# Isotopically pure lattice thermal conductivity at 300 K, shear modulus and Poisson's ratio across crystals of space group I-42d

Tabulated are calculated isotopically pure lattice thermal conductivity at 300 K, shear modulus and Poisson's ratio (PET-OMAD-S, UPET 0.3.1) for 10 crystals of space group I-42d.

| crystal | lattice thermal conductivity at 300 K, single isotopes (W/(m K)) | shear modulus (GPa) | Poisson's ratio |
|---|---|---|---|
| GaAlP2 | 39 | 43.8 | 0.27 |
| In2AsP | 32 | 28.6 | 0.29 |
| ZnBeS2 | 23 | 46.7 | 0.26 |
| NaPN2 | 15 | 87.1 | 0.24 |
| GeO2 | 14 | 20.0 | 0.20 |
| SiS2 | 9 | 14.9 | 0.24 |
| CdGeAs2 | 6 | 26.2 | 0.31 |
| InCuSe2 | 6 | 20.0 | 0.35 |
| SiSe2 | 3 | 15.0 | 0.21 |
| In2BiAs | 3 | 18.0 | 0.31 |

Shear modulus and isotopically pure lattice thermal conductivity at 300 K tend to increase together across the table. NaPN2 and GaAlP2 run against this trend. The shear modulus of NaPN2 is higher (87.1 GPa against 43.8 GPa), but its isotopically pure lattice thermal conductivity at 300 K is lower (15 W/(m K) against 39 W/(m K)).